Crystals that contain oxygen: maximum atomic spin moment and volume per atom

Let's start with the table. It has 9 crystals that contain oxygen, and the maximum atomic spin moment and volume per atom for each come from calculations with PBE+U in VASP 6.6.1.

| crystal | max. spin moment of an atom (μB) | volume per atom (Å³) |
|---|---|---|
| NaNiAsO4 (R-3) | 1.8 | 13.9 |
| BaCoO2 (P3_121) | 2.5 | 17.1 |
| Ba4HfV3O12 (Cmmm) | 1.5 | 13.4 |
| MnZn2SiO5 (P4/nmm) | 4.6 | 11.4 |
| Sr2MnCr3O8 (P2_1) | 4.5 | 14.3 |
| Ba2SrV2O7 (I4/mmm) | 1.0 | 14.1 |
| Ca8MnGe2O14 (Imm2) | 3.0 | 14.6 |
| Li2CoOF3 (C2/m) | 3.0 | 10.4 |
| BaNb4V2O16 (Amm2) | 0.0 | 13.3 |

The maximum atomic spin moment spans from 0.0 μB for BaNb4V2O16 up to 4.6 μB for MnZn2SiO5. So here the volume per atom doesn't follow the maximum atomic spin moment in any obvious way. Averaged over the 3 crystals that contain vanadium, the maximum atomic spin moment is 0.8 μB, while the others come to 3.2 μB. Calculations of this kind do not show whether all of these crystals can be made, and some of them exist only on paper.